Crystals of space group P3m1 that contain nitrogen: calculated density of states near the Fermi level and lattice parameter a

For 11 crystals of space group P3m1 that contain nitrogen, the density of states near the Fermi level and lattice parameter a were calculated with PW91 using VASP 6.6.1, and the results are collected in the table below. The mean atomic mass column is taken from the formula rather than from the calculations.

| crystal | DOS within 0.2 eV of the Fermi level (states/eV per atom) | a (Å) | mean atomic mass (u) |
|---|---|---|---|
| Ga2InAsN2 | 0.120 | 3.599 | 59.5 |
| HfTiRuN3 | 0.454 | 3.204 | 61.6 |
| HfTiMoN3 | 0.519 | 3.098 | 60.7 |
| HfTiWN3 | 0.468 | 3.090 | 75.4 |
| HfTiVN3 | 0.517 | 3.080 | 53.2 |
| TaNbCN | 0.412 | 3.038 | 75.0 |
| VWN2 | 0.829 | 3.031 | 65.7 |
| HfMoCN | 0.368 | 3.002 | 75.1 |
| TiNbW3N5 | 0.470 | 2.900 | 76.2 |
| NbAlW3N5 | 0.411 | 2.888 | 74.1 |
| NbCrW3N5 | 0.597 | 2.876 | 76.6 |

The density of states near the Fermi level does not appear to follow the lattice parameter a in any consistent way here. The 5 crystals that contain tungsten have a mean density of states near the Fermi level of 0.555 states/eV per atom, compared with 0.398 states/eV per atom for the rest.